# Calculated mean nearest-neighbour distance and density across crystals of space group P3m1 that contain platinum

Using MACE 0.3.16 with MACE-MPA-0, we calculated the mean nearest-neighbour distance and density of 8 crystals of space group P3m1 that contain platinum, and the results are collected in the table.

| crystal | mean nearest-neighbour distance (Å) | density (g/cm³) |
|---|---|---|
| FeCoPt | 2.5310 | 12.949 |
| PtTeSe | 2.6283 | 9.309 |
| CaZn5CdPt5 | 2.6721 | 11.230 |
| CoPtSi | 2.3367 | 11.588 |
| Pt3Ir5Si4 | 2.4335 | 15.305 |
| CoCu3Pt2 | 2.5776 | 13.213 |
| AgPt | 2.8268 | 15.145 |
| PtRhMo2 | 2.7379 | 13.222 |

Pt3Ir5Si4 has the highest density in the table, at 15.305 g/cm³, and PtTeSe the lowest, at 9.309 g/cm³. Between density and mean nearest-neighbour distance, the table shows no evident link.